Using CP2K, we computed the ionisation energy, electron affinity and minimum direct gap of 11 films with (010) faces at the LDA level. The results are listed in the table. The structures entering the calculations were taken from an earlier relaxation with r2SCAN.

```
crystal	crystal structure	film	ionisation energy (eV)	electron affinity (eV)	minimum direct gap (eV)
Al2GaInSbAs3(010)	Cm	6.2 Å	5.19	4.8	0.5
AlGa3P2N2(010)	Cm	5.3 Å	5.55	4.7	0.8
AlGa3PN3(010)	Cm	6.7 Å	5.58	4.0	1.6
MgCd3O4(010)	Amm2	8.6 Å	5.68	5.0	0.8
Al2GaInSb4(010)	Cm	8.8 Å	4.90	4.1	1.0
Ga3AlN4(010)	Cm	7.9 Å	6.04	4.2	1.9
MgZnO2(010)	Cm	8.2 Å	5.93	4.0	2.0
Cd3Te2Se(010)	Imm2	6.7 Å	5.59	4.1	1.5
AlInBSb3(010)	Cm	4.2 Å	5.12	3.9	1.3
Cd2HgTe2S(010)	Imm2	6.7 Å	5.34	4.6	0.7
BiSeI(010)	Pnma	6.3 Å	5.70	4.4	1.3
```

A larger electron affinity is, for most of the crystals, accompanied by a smaller minimum direct gap. This trend is not without exceptions. Ga3AlN4(010) has a larger electron affinity than AlInBSb3(010) (4.2 eV against 3.9 eV), yet its minimum direct gap is larger (1.9 eV against 1.3 eV). Values of the electron affinity span the interval between 3.9 eV, found for AlInBSb3(010), and 5.0 eV, found for MgCd3O4(010).